The following table gives the maximum gap near the Fermi level, substitution energy and maximum atomic spin moment of 7 gallium-doped crystals. The values are results of r2SCAN calculations carried out in VASP.

| crystal | crystal structure | defect | max. gap near the Fermi level (eV) | substitution energy (eV) | max. spin moment of an atom (μB) |
|---|---|---|---|---|---|
| BiFeO3 | R3c | Ga-doped, cell of 40 atoms | 1.813 | -0.742 | 3.997 |
| Si3Ge3N8 | P3 | Ga-doped, cell of 28 atoms | 3.451 | 1.208 | 0.532 |
| MnS | I-4m2 | Ga-doped, cell of 32 atoms | 1.675 | 1.809 | 4.285 |
| Ca2SnO4 | Pbam | Ga-doped, cell of 56 atoms | 3.474 | 2.345 | 0.115 |
| MgSiO3 | R-3 | Ga-doped, cell of 40 atoms | 6.411 | 5.215 | 0.101 |
| BeO | P4_2/mnm | Ga-doped, cell of 32 atoms | 5.000 | 6.564 | 0.334 |
| ZrO2 | P2_1/c | Ga-doped, cell of 24 atoms | 3.582 | 8.120 | 0.613 |

The maximum gap near the Fermi level and the maximum atomic spin moment broadly run against each other: crystals whose maximum gap near the Fermi level is larger mostly have a smaller maximum atomic spin moment. A departure from this is found for Ga-doped BeO and Ga-doped Ca2SnO4. Although the maximum gap near the Fermi level of Ga-doped BeO is larger (5.000 eV versus 3.474 eV), its maximum atomic spin moment is larger (0.334 μB versus 0.115 μB). The largest maximum gap near the Fermi level belongs to Ga-doped MgSiO3 (6.411 eV) and the smallest to Ga-doped MnS (1.675 eV). Each defect is neutral, and its energy is referred to the pure elements as the source or sink of atoms.